We calculate the elastic constant C44, minimum optical phonon frequency and Poisson's ratio of 13 crystals of space group R-3m with SevenNet-l3i5 in SevenNet, and the following table reports the results.

```json
[
  {"crystal": "Nb8C5", "C44 (GPa)": 79.9, "min. optical phonon at Γ (cm⁻¹)": 148.3, "Poisson's ratio": 0.30},
  {"crystal": "SrPbF4", "C44 (GPa)": 31.1, "min. optical phonon at Γ (cm⁻¹)": 63.7, "Poisson's ratio": 0.31},
  {"crystal": "YAgF4", "C44 (GPa)": 9.8, "min. optical phonon at Γ (cm⁻¹)": 59.5, "Poisson's ratio": 0.37},
  {"crystal": "ZnCd4O5", "C44 (GPa)": 42.8, "min. optical phonon at Γ (cm⁻¹)": 52.2, "Poisson's ratio": 0.37},
  {"crystal": "Zr4TiO10", "C44 (GPa)": 127.7, "min. optical phonon at Γ (cm⁻¹)": -198.9, "Poisson's ratio": 0.34},
  {"crystal": "Zr2CO", "C44 (GPa)": 73.5, "min. optical phonon at Γ (cm⁻¹)": 146.0, "Poisson's ratio": 0.33},
  {"crystal": "Nb2BC", "C44 (GPa)": 240.8, "min. optical phonon at Γ (cm⁻¹)": 187.0, "Poisson's ratio": 0.27},
  {"crystal": "Mg2GaNi3", "C44 (GPa)": 39.5, "min. optical phonon at Γ (cm⁻¹)": 105.8, "Poisson's ratio": 0.33},
  {"crystal": "Lu4Zn2CuIr", "C44 (GPa)": 22.9, "min. optical phonon at Γ (cm⁻¹)": 45.4, "Poisson's ratio": 0.36},
  {"crystal": "SiGe5N8", "C44 (GPa)": 137.0, "min. optical phonon at Γ (cm⁻¹)": 126.8, "Poisson's ratio": 0.23},
  {"crystal": "Hf8C5", "C44 (GPa)": 79.8, "min. optical phonon at Γ (cm⁻¹)": 104.6, "Poisson's ratio": 0.28},
  {"crystal": "Zr4SiO10", "C44 (GPa)": 142.6, "min. optical phonon at Γ (cm⁻¹)": -425.6, "Poisson's ratio": 0.39},
  {"crystal": "MgGeO2", "C44 (GPa)": 54.3, "min. optical phonon at Γ (cm⁻¹)": -78.7, "Poisson's ratio": 0.36}
]
```

A higher Poisson's ratio tends to go with a lower minimum optical phonon frequency in this table. YAgF4 and Zr4TiO10 depart from the trend. With a Poisson's ratio of 0.37, YAgF4 exceeds Zr4TiO10 (0.34), yet the minimum optical phonon frequency of YAgF4, 59.5 cm⁻¹, is higher than that of Zr4TiO10, -198.9 cm⁻¹. A mean Poisson's ratio of 0.36 characterizes the 5 crystals that contain oxygen, compared with 0.31 for the others. A minus sign in front of a phonon frequency marks it as imaginary. The structure that yields it does not remain stable in this form.